Each of the 7 sheets that contain scandium in the table was calculated with rev-vdW-DF2 in VASP 6.6.1, and the rows give the resulting mean nearest-neighbour distance, energy above the bulk and band gap.

```
crystal	form	mean nearest-neighbour distance (Å)	energy above the bulk (J/m²)	band gap (eV)
ScInSe3	2 layers	2.603	0.43	0.0
ScGeBiTe4	2 layers	2.965	0.51	0.0
ScTaS6	single layer	2.297	0.44	0.0
Sc2Te2Se	single layer	2.829	0.36	0.3
ScSiTe3	single layer	2.572	0.30	0.6
ScGe2SbSe5	single layer	2.760	0.40	0.8
ScGe2SbS5	single layer	2.640	0.37	0.9
```

A mean band gap of 0.6 eV is found for the 3 crystals that contain germanium, compared with 0.2 eV for all others. In most pairs of crystals, the one with the larger band gap has the lower energy above the bulk. The tendency does not hold for ScGe2SbSe5 compared with Sc2Te2Se. With 0.8 eV its band gap is larger than the 0.3 eV of Sc2Te2Se, while its energy above the bulk of 0.40 J/m² is higher than 0.36 J/m². A further exception is ScGe2SbS5: its band gap of 0.9 eV is larger than that of ScSiTe3 (0.6 eV), yet its energy above the bulk of 0.37 J/m² is higher than that of ScSiTe3, which is 0.30 J/m².